For 9 crystals that contain lanthanum, the table gives the bulk modulus and formation energy that PBEsol calculations in Quantum ESPRESSO 7.5 yield.

```
crystal     structure  bulk modulus (GPa)  formation energy (eV/atom)
La3Y       Cu3Au type                32.2                      0.0084
La3Sc      Cu3Au type                35.3                      0.0279
La2Hg          I4/mmm                38.1                     -0.3536
LaSc3      Cu3Au type                45.6                      0.0878
LaSnPb2        P4/mmm                58.0                     -0.5375
La6AlInN2       Fm-3m                71.7                     -0.8777
La4P3Te         Pm-3m                75.9                     -1.5450
LaAl3Pd2       P6/mmm               115.5                     -0.8434
La2ScAlO6      P4/mmm               186.8                     -3.4036
```

Crystals with a higher bulk modulus mostly have a lower formation energy. LaSc3 runs against this tendency: its bulk modulus is higher than that of La3Y (45.6 GPa against 32.2 GPa), yet its formation energy is higher (0.0878 eV/atom against 0.0084 eV/atom). The mean bulk modulus is 124.7 GPa among the 3 crystals that contain aluminium, compared with 47.5 GPa among the others. Of all entries, La2ScAlO6 has the highest bulk modulus, at 186.8 GPa, and La3Y the lowest bulk modulus, at 32.2 GPa.